The table summarizes SevenNet-l3i5 results from SevenNet 0.13.0 for the defect formation energy and maximum shift of a host atom of 10 point defects in crystals that contain germanium.

| crystal | crystal structure | defect | defect formation energy (eV) | max. shift of a host atom (Å) |
|---|---|---|---|---|
| Ge2Sn3 | R-3m | Ge-on-Sn antisite (next to 3 Ge and 1 Sn), cell of 30 atoms | 0.1 | 0.14 |
| Si3Ge3N8 | P-6 | H interstitial, cell of 29 atoms | 0.5 | 0.15 |
| Ge5C | C2/m | C vacancy, cell of 23 atoms | 1.1 | 0.38 |
| Ge | P6_3/mmc | Cu interstitial, cell of 33 atoms | 1.2 | 0.07 |
| Mg2SiGeO6 | R3 | Mg-on-Ge antisite, cell of 40 atoms | 1.8 | 0.16 |
| GeTe | R3m | Te vacancy, cell of 31 atoms | 2.0 | 0.84 |
| Si4Ge7Sn3 | I-4m2 | Ge vacancy (site 1 of 4), cell of 27 atoms | 2.4 | 1.35 |
| Mg4SiGeO8 | P3m1 | O vacancy (site 4 of 4), cell of 27 atoms | 4.2 | 0.31 |
| SiGeO4 | Cmmm | Ge vacancy, +2% biaxial strain in the (001) plane, cell of 23 atoms | 10.7 | 0.12 |
| GeSnO4 | Cmmm | Ge vacancy, cell of 23 atoms | 11.1 | 0.29 |

The maximum shift of a host atom spans from 0.07 Å for the Cu interstitial in Ge up to 1.35 Å for the Ge vacancy in Si4Ge7Sn3. For these crystals, the defect formation energy and the maximum shift of a host atom appear to vary independently of each other.

Each defect is treated as neutral, and its energy is for atoms exchanged with the pure elements.